Calculated minimum direct gap, longitudinal speed of sound and shear modulus of crystals of space group Cmmm

The table below lists the minimum direct gap, longitudinal speed of sound and shear modulus of 12 crystals of space group Cmmm, all calculated with PBEsol in VASP 6.6.1.

```json
[
  {"crystal": "Sc2AlInN4", "minimum direct gap (eV)": 0.83, "longitudinal speed of sound (km/s)": 8.54, "shear modulus (GPa)": 144.3},
  {"crystal": "SiGe2SnO8", "minimum direct gap (eV)": 1.76, "longitudinal speed of sound (km/s)": 8.19, "shear modulus (GPa)": 130.2},
  {"crystal": "SrZr2PbO6", "minimum direct gap (eV)": 3.10, "longitudinal speed of sound (km/s)": 6.35, "shear modulus (GPa)": 88.3},
  {"crystal": "Y3GaN4", "minimum direct gap (eV)": 0.52, "longitudinal speed of sound (km/s)": 6.82, "shear modulus (GPa)": 90.9},
  {"crystal": "Y2ScAlN4", "minimum direct gap (eV)": 0.30, "longitudinal speed of sound (km/s)": 8.15, "shear modulus (GPa)": 120.3},
  {"crystal": "Mg7ZnSe8", "minimum direct gap (eV)": 1.20, "longitudinal speed of sound (km/s)": 5.26, "shear modulus (GPa)": 43.1},
  {"crystal": "BaSrHf2O6", "minimum direct gap (eV)": 3.71, "longitudinal speed of sound (km/s)": 6.13, "shear modulus (GPa)": 103.1},
  {"crystal": "Si2GeSnO8", "minimum direct gap (eV)": 2.49, "longitudinal speed of sound (km/s)": 8.90, "shear modulus (GPa)": 145.2},
  {"crystal": "Mg3ZnSe4", "minimum direct gap (eV)": 0.64, "longitudinal speed of sound (km/s)": 5.02, "shear modulus (GPa)": 39.1},
  {"crystal": "HfSiSn2O8", "minimum direct gap (eV)": 2.17, "longitudinal speed of sound (km/s)": 7.16, "shear modulus (GPa)": 110.6},
  {"crystal": "Mg3ZnO4", "minimum direct gap (eV)": 3.34, "longitudinal speed of sound (km/s)": 8.35, "shear modulus (GPa)": 107.0},
  {"crystal": "YSc2GaN4", "minimum direct gap (eV)": 0.40, "longitudinal speed of sound (km/s)": 7.95, "shear modulus (GPa)": 112.8}
]
```

Of all the crystals in the table, Si2GeSnO8 has the highest longitudinal speed of sound, 8.90 km/s, and Mg3ZnSe4 the lowest, 5.02 km/s. A higher longitudinal speed of sound mostly goes together with a higher shear modulus in this table, although some crystals depart from this. The tendency does not hold for Mg3ZnO4 and Y2ScAlN4. Here the crystal with the higher longitudinal speed of sound, Mg3ZnO4 (8.35 km/s against 8.15 km/s), has the lower shear modulus: 107.0 GPa against 120.3 GPa. If we separate the 3 crystals that contain zinc from the rest, the mean longitudinal speed of sound is 6.21 km/s in the first group and 7.58 km/s in the second.